For 12 crystals that contain iron we tabulate the density and net spin moment per atom. These are computed results, obtained with PBEsol using VASP 6.6.1. The mean atomic mass is simply read off from the formula of each crystal, not obtained from the calculations.

| crystal | structure | mean atomic mass (u) | density (g/cm³) | net moment per atom (μB) |
|---|---|---|---|---|
| Fe2Ni3Pt3 | Pmmm | 109.13 | 14.412 | 1.170 |
| DyFePt4 | P-6m2 | 166.44 | 16.059 | 1.241 |
| Ba2Fe2Se2Cl2O | I4/mmm | 70.13 | 5.492 | 0.887 |
| Mg2Fe3Co3C2 | P4mm | 41.70 | 6.547 | 0.508 |
| SrCdFeBi | I4/mmm | 116.21 | 7.481 | 0.000 |
| MgFeO2 | R-3m | 28.04 | 4.951 | 1.000 |
| NaFeF3 | Cmcm | 27.17 | 3.943 | 0.800 |
| FePO4 | Cmcm | 25.14 | 3.876 | 0.786 |
| La4FeCuO8 | Cmmm | 57.36 | 6.758 | 0.217 |
| FeCo5 | P-62m | 58.42 | 9.267 | 1.690 |
| Fe3Co2 | I4/mmm | 57.08 | 8.626 | 2.258 |
| FeNi2Pt | Cmmm | 92.08 | 12.742 | 1.104 |

The density and the mean atomic mass tend to rise together: a higher density mostly goes with a higher mean atomic mass. The trend does not hold for Fe3Co2 and Ba2Fe2Se2Cl2O. Although the density of Fe3Co2 is higher (8.626 g/cm³ against 5.492 g/cm³), its mean atomic mass of 57.08 u is lower than the 70.13 u of Ba2Fe2Se2Cl2O.

It may seem odd that Ba2Fe2Se2Cl2O, with the heavier atoms, is less dense than Fe3Co2. The explanation is simply that its atoms take up more room (21.205 Å³ against 10.989 Å³), and density is mean atomic mass over volume per atom. Of the crystals in the table, 3 contain platinum. Their density averages 14.404 g/cm³, against 6.327 g/cm³ for the others. The density ranges from 3.876 g/cm³ for FePO4 up to 16.059 g/cm³ for DyFePt4.